### Densities in crystals that contain selenium

For 13 crystals that contain selenium, the densities given below were obtained from PBEsol calculations performed in the unnamed code. Unlike the other quantities, the mean atomic mass is obtained from the formula rather than from the calculations.

```
crystal              mean atomic mass (u)  density (g/cm³)
Bi2Se2S (Pnma)                      121.6            7.562
Pt2TeSeS2 (P2_1)                    110.1            8.274
MgZn5Te3Se3 (P3m1)                   80.9            5.197
VAlSe4 (I-4)                         65.6            4.328
Zn3Se2S (P3m1)                       64.4            5.018
Zr4HfSe10 (R-3m)                     88.9            6.978
Ta2NbVSe16 (I422)                    88.5            6.782
BaNiSe3 (P6_3/mmc)                   86.6            6.270
Bi4TeSeO4 (Cmmm)                    110.6            9.618
GaCuSe2 (P3m1)                       72.8            5.565
Ga3AuAs2Se2 (P-4m2)                  89.2            6.305
InSe (I4/mcm)                        96.9            6.089
HgSbSe2 (R-3m)                      120.1            8.053
```

The density of Bi4TeSeO4, 9.618 g/cm³, is the highest density in the set. At the other end lies VAlSe4, with 4.328 g/cm³. For the majority of entries, a higher density is accompanied by a higher mean atomic mass. Comparing Ta2NbVSe16 with InSe gives a counterexample. The density of Ta2NbVSe16 (6.782 g/cm³) exceeds that of InSe (6.089 g/cm³), while the mean atomic mass of Ta2NbVSe16 (88.5 u) is lower than that of InSe (96.9 u). Although its atoms are heavier, InSe is the less dense of the two, because they take up more room, 26.42 Å³ per atom against 21.66 Å³ for Ta2NbVSe16. As density is the mean atomic mass divided by the volume per atom, this accounts fully for the difference. Averaged over the 3 crystals that contain tellurium, the density is 7.696 g/cm³. For the remaining crystals, the mean is 6.295 g/cm³.